Table of band gaps for crystals of two elements

This table contains band gaps of 12 crystals of two elements, computed at the HSE06 level with VASP. No calculation is involved in the mean atomic mass, which is fixed by the formula.

<table>
<tr><th>crystal</th><th>structure</th><th>band gap (eV)</th><th>mean atomic mass (u)</th></tr>
<tr><td>SbI3</td><td>R-3</td><td>2.67</td><td>125.6</td></tr>
<tr><td>SnI2</td><td>fluorite</td><td>2.44</td><td>124.2</td></tr>
<tr><td>SnTe</td><td>zinc blende</td><td>0.29</td><td>123.2</td></tr>
<tr><td>CdI2</td><td>fluorite</td><td>0.08</td><td>122.1</td></tr>
<tr><td>SnSe</td><td>rock salt</td><td>0.55</td><td>98.8</td></tr>
<tr><td>SnSe2</td><td>R3m</td><td>0.00</td><td>92.2</td></tr>
<tr><td>CsCl</td><td>R3m</td><td>6.32</td><td>84.2</td></tr>
<tr><td>MgTe</td><td>zinc blende</td><td>3.18</td><td>76.0</td></tr>
<tr><td>CaSe</td><td>zinc blende</td><td>4.09</td><td>59.5</td></tr>
<tr><td>KCl</td><td>zinc blende</td><td>6.02</td><td>37.3</td></tr>
<tr><td>CaS</td><td>zinc blende</td><td>4.64</td><td>36.1</td></tr>
<tr><td>NaCl</td><td>I4/mmm</td><td>6.47</td><td>29.2</td></tr>
</table>

At the top of the range in band gap stands NaCl with 6.47 eV. At the bottom stands SnSe2 with 0.00 eV. Where the mean atomic mass is higher, the band gap is usually smaller. An exception is seen for SbI3 and SnSe2: SbI3 has the higher mean atomic mass of the two (125.6 u against 92.2 u), yet its band gap is larger (2.67 eV against 0.00 eV). Averaged over the 3 crystals that contain chlorine, the band gap is 6.27 eV. The remaining crystals average 1.99 eV.